### Survey of energy above the bulk and mean nearest-neighbour distance across sheets that contain chlorine

This section reports calculated energy above the bulk and mean nearest-neighbour distance for 9 sheets that contain chlorine. All values come from PET-OMat-S+D3(BJ) calculations carried out in UPET 0.3.1.

```json
[
  {"crystal": "ScCl3", "form": "single layer", "energy above the bulk (J/m²)": 0.178, "mean nearest-neighbour distance (Å)": 2.4954},
  {"crystal": "NiICl", "form": "single layer", "energy above the bulk (J/m²)": 0.331, "mean nearest-neighbour distance (Å)": 2.5253},
  {"crystal": "Zn2NCl", "form": "3 layers", "energy above the bulk (J/m²)": 0.364, "mean nearest-neighbour distance (Å)": 2.0546},
  {"crystal": "InAgCl4", "form": "single layer", "energy above the bulk (J/m²)": 0.200, "mean nearest-neighbour distance (Å)": 2.5617},
  {"crystal": "BeCl2", "form": "single layer", "energy above the bulk (J/m²)": 0.219, "mean nearest-neighbour distance (Å)": 2.2516},
  {"crystal": "CaCdCl4", "form": "single layer", "energy above the bulk (J/m²)": 0.190, "mean nearest-neighbour distance (Å)": 2.6798},
  {"crystal": "CdCl2", "form": "2 layers", "energy above the bulk (J/m²)": 0.199, "mean nearest-neighbour distance (Å)": 2.6573},
  {"crystal": "Ti4BrN4Cl3", "form": "2 layers", "energy above the bulk (J/m²)": 0.276, "mean nearest-neighbour distance (Å)": 2.1623},
  {"crystal": "CuCl", "form": "4 layers", "energy above the bulk (J/m²)": 0.349, "mean nearest-neighbour distance (Å)": 2.1491}
]
```

At 2.6798 Å, the mean nearest-neighbour distance of CaCdCl4 exceeds that of every other entry, and at 2.0546 Å, the mean nearest-neighbour distance of Zn2NCl is below all the rest. On balance, a larger mean nearest-neighbour distance goes with a lower energy above the bulk in this set. One departure from the trend involves NiICl and BeCl2. The mean nearest-neighbour distance is 2.5253 Å for NiICl and 2.2516 Å for BeCl2, whereas the energy above the bulk is 0.331 J/m² and 0.219 J/m² respectively, so the energy above the bulk of NiICl is higher despite its larger mean nearest-neighbour distance.